# Maximum atomic spin moment and gap between filled and empty levels across a set of point defects in crystals that contain titanium

Below are the maximum atomic spin moment and gap between filled and empty levels of 6 point defects in crystals that contain titanium. All values were calculated with r2SCAN+rVV10 using VASP. Before these calculations, we relaxed all structures with PBE.

| crystal | crystal structure | defect | max. spin moment of an atom (μB) | gap between filled and empty levels (eV) |
|---|---|---|---|---|
| TiO2 | Pnma | V-doped, cell of 24 atoms | 0.93 | 1.056 |
| Hf2TiVO8 | Pm | In-doped, cell of 24 atoms | 0.84 | 0.319 |
| ZrHfTi2O8 | Imm2 | Nb-doped, cell of 36 atoms | 0.26 | 0.000 |
| TiSiO4 | Cmmm | Nb-doped, cell of 24 atoms | 0.31 | 0.000 |
| BaTiH2Se2 | Pmm2 | Bi-doped, cell of 24 atoms | 0.28 | 0.000 |
| TiWBi2O8 | C2 | Bi vacancy (site 1 of 2), cell of 23 atoms | 0.46 | 0.630 |

On the whole, the maximum atomic spin moment follows the gap between filled and empty levels upward, although some crystals may not fit the trend. A case that breaks the pattern is the Bi vacancy in TiWBi2O8 next to In-doped Hf2TiVO8. Its gap between filled and empty levels is larger, 0.630 eV compared with 0.319 eV, and still its maximum atomic spin moment is smaller, 0.46 μB compared with 0.84 μB.